The calculations covered 10 crystals of space group P4/nmm. They were done in VASP with PBEsol. The table records the formation energy and maximum atomic spin moment for each.

| crystal | formation energy (eV/atom) | max. spin moment of an atom (μB) |
|---|---|---|
| CoCu4Ag2Rh | 0.222 | 1.6 |
| MnCdSb2 | 0.193 | 3.3 |
| CoNi | 0.004 | 1.6 |
| AlGaFe2Co4 | −0.299 | 2.7 |
| CeAgSb2 | −0.666 | 0.5 |
| EuPd2Sn2 | −0.771 | 6.5 |
| SmCoSbF | −1.709 | 5.5 |
| SmCoAsF | −1.926 | 5.4 |
| CeRuPO | −2.087 | 0.5 |
| LiPrSO | −2.437 | 1.9 |

CoCu4Ag2Rh had the highest formation energy in the table, 0.222 eV/atom. LiPrSO had the lowest, −2.437 eV/atom. No clear pattern connected maximum atomic spin moment with formation energy among these crystals. Not all of these crystals are known to be makeable. Some exist only as calculations.